### Density of states near the Fermi level and work function of films with (111) faces: calculated values

The table lists the density of states near the Fermi level and work function of 14 films with (111) faces, calculated with r2SCAN in VASP 6.6.1. Structural relaxation had been performed beforehand with PBE.

| crystal | crystal structure | film | DOS within 0.2 eV of the Fermi level (states/eV per atom) | work function (eV) |
|---|---|---|---|---|
| Ru(111) | fcc | 8.8 Å | 1.63 | 4.92 |
| Zr3Al(111) | Cu3Au type | 10.1 Å | 1.37 | 4.10 |
| ScPt3(111) | Cu3Au type | 4.6 Å | 1.11 | 4.80 |
| Fe3Pt(111) | Cu3Au type | 6.5 Å | 1.10 | 4.88 |
| ZrIr3(111) | Cu3Au type | 9.2 Å | 1.06 | 4.74 |
| Cs2TaCl6(111) | Fm-3m | 18.4 Å | 1.04 | 3.20 |
| K(111) | bcc | 21.4 Å | 0.83 | 2.15 |
| TiH2(111) | fluorite | 7.7 Å | 0.65 | 4.10 |
| LaBi3(111) | Cu3Au type | 11.6 Å | 0.61 | 3.90 |
| Ni2Ir4P3(111) | – | 10 Å, Ni at the surface | 0.37 | 4.43 |
| NiSi2(111) | fluorite | 15.7 Å | 0.30 | 4.71 |
| Ir2P(111) | antifluorite | 9.7 Å | 0.30 | 4.98 |
| CuAu(111) | – | 8 Å, Au at the surface | 0.27 | 4.98 |
| YB6(111) | Pm-3m | 11.8 Å | 0.10 | 4.25 |

Within this set of crystals, the work function showed no clear dependence on the density of states near the Fermi level. The work function of ZrIr3(111) (4.74 eV) and that of Cs2TaCl6(111) (3.20 eV) differed clearly, although their density of states near the Fermi level was nearly the same, at 1.06 states/eV per atom and 1.04 states/eV per atom.